**Crystals that contain selenium, calculated band gap, density and mean nearest-neighbour distance**

The table lists the band gap, density and mean nearest-neighbour distance of 13 crystals that contain selenium, calculated with PBE+D3(BJ)+U in VASP. The mean atomic mass is not a result of the calculations. It follows from the chemical formula.

```
crystal               mean atomic mass (u)  band gap (eV)  density (g/cm³)  mean nearest-neighbour distance (Å)
Mg4Se3S (P-43m)                      45.77          2.803             3.06                                 2.49
MgZnSeS (P3m1)                       50.18          1.902             3.75                                 2.41
Mg2Zn3CdSe3S3 (P31m)                 57.52          1.531             4.22                                 2.42
MgZnSe2 (P3m1)                       61.91          1.896             4.28                                 2.47
MgZn3Cd2Se3S3 (P31m)                 64.86          1.134             4.67                                 2.43
Zn4Se3S (P-43m)                      66.31          1.829             5.15                                 2.37
Mg2Zn3CdSe6 (P31m)                   69.25          1.611             4.70                                 2.48
ZnCdSeS (P3m1)                       72.21          0.730             5.10                                 2.44
MgZn3Cd2Se6 (P31m)                   76.59          1.240             5.11                                 2.48
ZnCdSe2 (P3m1)                       83.93          0.824             5.50                                 2.49
Cd4Se3S (P-43m)                      89.83          0.673             5.37                                 2.59
ZnHgSe2 (R3m)                       105.98          0.000             6.85                                 2.50
Hg4Se3S (P-43m)                     133.92          0.000             7.77                                 2.62
```

The density is highest for Hg4Se3S, at 7.77 g/cm³, and lowest for Mg4Se3S, at 3.06 g/cm³. Where the density is higher, the mean atomic mass is mostly higher too. Although Zn4Se3S has a higher density than ZnCdSeS (5.15 g/cm³ and 5.10 g/cm³), its mean atomic mass of 66.31 u is lower than the 72.21 u of ZnCdSeS. For Zn4Se3S 5.15 g/cm³, Cd4Se3S 5.37 g/cm³, Hg4Se3S 7.77 g/cm³, which differ only in one element taken from successive periods of the same group, the density increases steadily.